The following table presents the maximum zone-centre phonon frequency without LO shift, minimum optical phonon frequency and volume per atom of 10 crystals of three elements, as calculated with CHGNet 0.3.0 using the chgnet package.

| crystal | structure | max. phonon at Γ, no LO shift (cm⁻¹) | min. optical phonon at Γ (cm⁻¹) | volume per atom (Å³) |
|---|---|---|---|---|
| Li2SnO2 | P-3m1 | 517 | 122.3 | 11.53 |
| NbW2O8 | Cmmm | 841 | -280.9 | 12.24 |
| CoNiSi4 | P4/mmm | 333 | -148.5 | 13.06 |
| NbWO5 | I4mm | 1087 | -176.9 | 18.92 |
| WSnO5 | Pmm2 | 800 | -143.5 | 13.19 |
| HfPbO3 | cubic perovskite | 529 | -137.7 | 14.34 |
| CoNiTe2 | P-3m1 | 239 | -86.8 | 18.08 |
| PbTiO3 | Amm2 | 533 | 40.6 | 13.04 |
| SnPb3S4 | Cmmm | 243 | 25.8 | 26.62 |
| VWO5 | I4mm | 1009 | -216.2 | 17.38 |

Among the crystals in the table, SnPb3S4 has the largest volume per atom, at 26.62 Å³, and Li2SnO2 has the smallest volume per atom, at 11.53 Å³. No evident connection between the minimum optical phonon frequency and the volume per atom can be discerned in these data. Among the crystals in the table, 7 contain oxygen. Their mean volume per atom is 14.38 Å³, compared with 19.25 Å³ for the remainder.

In the table of phonon frequencies, a negative value denotes an imaginary frequency, which indicates that the structure is not stable in this form.